Data set of films that contain silicon with mean nearest-neighbour distance, surface energy and density of states near the Fermi level

Each row holds one of 6 films that contain silicon, together with its mean nearest-neighbour distance, surface energy and density of states near the Fermi level. The values come from r2SCAN calculations run in the unnamed code.

| crystal | crystal structure | film | mean nearest-neighbour distance (Å) | surface energy (J/m²) | DOS within 0.2 eV of the Fermi level (states/eV per atom) |
|---|---|---|---|---|---|
| CoNiSiGe(001) | P2_1/m | 5.9 Å | 2.25 | 1.7 | 0.47 |
| TiTaSi4(010) | Amm2 | 5.3 Å | 2.48 | 2.0 | 0.60 |
| SiSn2C(11-20) | R3m | 7.7 Å | 2.12 | 0.7 | 0.32 |
| Si3SnC2(11-20) | P3m1 | 3.5 Å | 1.90 | 0.7 | 0.41 |
| Si2GeC(11-20) | P3m1 | 5.1 Å | 1.98 | 0.8 | 0.40 |
| NiPdSiGe(100) | Pmn2_1 | 10.0 Å | 2.33 | 1.4 | 0.36 |

Of all entries, TiTaSi4(010) has the highest density of states near the Fermi level (0.60 states/eV per atom) and SiSn2C(11-20) the lowest (0.32 states/eV per atom). As a tendency, surface energy and density of states near the Fermi level rise together. Entries with a higher surface energy generally show a higher density of states near the Fermi level. One exception is NiPdSiGe(100): its surface energy is higher than that of Si3SnC2(11-20) (1.4 J/m² against 0.7 J/m²), yet its density of states near the Fermi level is lower, at 0.36 states/eV per atom against 0.41 states/eV per atom. Of the entries, 3 contain carbon. Their mean density of states near the Fermi level is 0.38 states/eV per atom, while the remaining crystals average 0.48 states/eV per atom.